The table lists the gap between filled and empty levels and substitution energy of 6 point defects in crystals that contain bromine, calculated with r2SCAN+D3(BJ) in VASP 6.6.1.

| crystal | crystal structure | defect | gap between filled and empty levels (eV) | substitution energy (eV) |
|---|---|---|---|---|
| Bi2BrClO2 | P4mm | Cd-doped, cell of 24 atoms | 0.00 | 1.9 |
| H6C6Br3N | P2_1/m | S-doped, cell of 32 atoms | 0.97 | 1.3 |
| MoTe4Br | P-1 | P-doped, cell of 24 atoms | 0.00 | 1.0 |
| BiSBr | Pnma | Pb-doped, cell of 24 atoms | 0.00 | 0.9 |
| SbBr3 | R-3 | Sn-doped, cell of 32 atoms | 0.48 | 0.0 |
| Te6Br2O11 | Cmcm | Al-doped, cell of 38 atoms | 0.07 | −2.5 |

Across the table, knowing the gap between filled and empty levels of a crystal says little about its substitution energy. Neutral defects are assumed throughout, and atoms are exchanged with the pure elements in computing their energies.